**Crystals of space group Fmm2: density and volume per atom**

The density and volume per atom given here for 12 crystals of space group Fmm2 came from PBEsol calculations run in VASP. Mean atomic masses were taken from the formulas, not from the calculations.

| crystal | density (g/cm³) | mean atomic mass (u) | volume per atom (Å³) |
|---|---|---|---|
| SrPd2AsP | 7.384 | 81.27 | 18.3 |
| Al2Ga2Sb3As | 4.818 | 79.20 | 27.3 |
| FeNi3B2 | 8.218 | 42.26 | 8.5 |
| Al3InPd2 | 6.691 | 68.10 | 16.9 |
| Hf3TiS4 | 9.175 | 88.95 | 16.1 |
| Ta4C3N | 14.408 | 96.73 | 11.1 |
| Mg2Zn2Te3Se | 4.605 | 80.14 | 28.9 |
| Hf2SiGeO8 | 3.293 | 48.81 | 24.6 |
| WMoO5 | 4.847 | 51.40 | 17.6 |
| BaZrHfSnO6 | 7.180 | 62.17 | 14.4 |
| Mg2Hg2Te3Se | 5.869 | 113.95 | 32.2 |
| Mg2Cd2Te3Se | 4.769 | 91.90 | 32.0 |

Of all entries, Ta4C3N had the highest density, at 14.408 g/cm³, and Hf2SiGeO8 the lowest, at 3.293 g/cm³. Where the density was higher, the volume per atom was mostly smaller.

An example that did not follow was Mg2Hg2Te3Se against Hf2SiGeO8. The density was 5.869 g/cm³ for Mg2Hg2Te3Se and 3.293 g/cm³ for Hf2SiGeO8, yet the volume per atom of Mg2Hg2Te3Se (32.2 Å³) was larger than that of Hf2SiGeO8 (24.6 Å³). Although the atoms of Mg2Hg2Te3Se take up more room than those of Hf2SiGeO8, Mg2Hg2Te3Se has the higher density. This is because its mean atomic mass, 113.95 u, exceeds that of Hf2SiGeO8, 48.81 u, by enough to outweigh the larger volume. Likewise, SrPd2AsP had a higher density than Al3InPd2, 7.384 g/cm³ compared with 6.691 g/cm³. Its volume per atom, at 18.3 Å³, was nevertheless larger than the 16.9 Å³ recorded for Al3InPd2. Since density is the mean atomic mass divided by the volume per atom, SrPd2AsP can be denser than Al3InPd2 despite its larger volume per atom. Its atoms are heavier on average: 81.27 u against 68.10 u. Along Mg2Zn2Te3Se 4.605 g/cm³, Mg2Cd2Te3Se 4.769 g/cm³, Mg2Hg2Te3Se 5.869 g/cm³, one element moved down its group while the others stayed the same, and each step raised the density.